Work function and density of states near the Fermi level of films with (100) faces

Each of the 13 films with (100) faces in this table has its work function and density of states near the Fermi level from a PBEsol calculation run in GPAW 26.7.0.

```
crystal,crystal structure,film,work function (eV),DOS within 0.2 eV of the Fermi level (states/eV per atom)
NbCoNiSi2(100),I-4m2,3.6 Å,4.6,1.159
Ni3Si2Ge(100),–,"8 Å, Ge at the surface",4.8,0.563
LaRu2Si2(100),I4/mmm,6.3 Å,4.1,0.672
Al3Cu2Ir(100),Cmmm,6.3 Å,4.7,0.328
CeRh2P2(100),P4/nmm,4.1 Å,4.2,1.299
CoNiSiGe(100),P2_1,9.0 Å,4.6,0.534
Co2Ni3Pd5Ge10(100),–,"9 Å, Co at the surface",4.7,0.538
InTlPd6(100),–,"8 Å, Tl at the surface",4.7,0.627
Ta7Nb2W5(100),–,"11 Å, Nb at the surface",4.0,1.161
Ti2AlCo4Ag(100),Cmmm,15.1 Å,4.6,0.572
WSiGe(100),C2/m,12.0 Å,4.6,0.628
TiMo(100),Cmmm,9.4 Å,3.8,1.276
Ba2Ca5(100),C2/m,13.1 Å,2.7,1.536
```

The largest work function in the table belongs to Ni3Si2Ge(100), at 4.8 eV, and the smallest work function to Ba2Ca5(100), at 2.7 eV. As a rule, though not without exceptions, the work function is smaller where the density of states near the Fermi level is higher.

The rule does not hold for every pair. InTlPd6(100) has a higher density of states near the Fermi level than CoNiSiGe(100) (0.627 states/eV per atom against 0.534 states/eV per atom), yet a larger work function (4.7 eV against 4.6 eV). Ni3Si2Ge(100) and Al3Cu2Ir(100) likewise do not follow the rule. The density of states near the Fermi level of Ni3Si2Ge(100) is 0.563 states/eV per atom and thus higher than that of Al3Cu2Ir(100) at 0.328 states/eV per atom, whereas the work function of Ni3Si2Ge(100), 4.8 eV, is larger than that of Al3Cu2Ir(100), 4.7 eV. Among the 4 crystals that contain germanium, the mean work function is 4.7 eV, compared with 4.2 eV among the others.